Computed volume per atom and c-axis product of resistivity and mean free path in crystals of three elements

For 8 crystals of three elements, the volume per atom and c-axis product of resistivity and mean free path were calculated with PBEsol, using VASP. The values are collected below. Unlike the other columns, the mean atomic mass comes from the formula, not from the calculations.

| crystal | structure | volume per atom (Å³) | c-axis product of resistivity and mean free path (×10⁻¹⁶ Ω m²) | mean atomic mass (u) |
|---|---|---|---|---|
| LuAuSn | P6_3mc | 22.0 | 122.94 | 163.55 |
| ZrHf2C3 | I4/mmm | 12.4 | 32.12 | 80.71 |
| CuAgSn | R-3m | 18.8 | 21.09 | 96.71 |
| NiCu2Ir | P4mm | 11.9 | 14.13 | 94.50 |
| Cu2AgPt | R3m | 13.7 | 12.46 | 107.51 |
| In2AsP | R-3m | 21.5 | 9.48 | 83.88 |
| TiTa2C3 | I4/mmm | 10.7 | 8.43 | 74.30 |
| CoNiRu | I4mm | 11.4 | 7.64 | 72.90 |

Crystals with a higher mean atomic mass mostly have a larger c-axis product of resistivity and mean free path as well, though not in every case. Compare Cu2AgPt and ZrHf2C3: the mean atomic mass is 107.51 u for Cu2AgPt and 80.71 u for ZrHf2C3, while the c-axis product of resistivity and mean free path is 12.46 ×10⁻¹⁶ Ω m² and 32.12 ×10⁻¹⁶ Ω m². So here the higher mean atomic mass goes with the smaller c-axis product of resistivity and mean free path.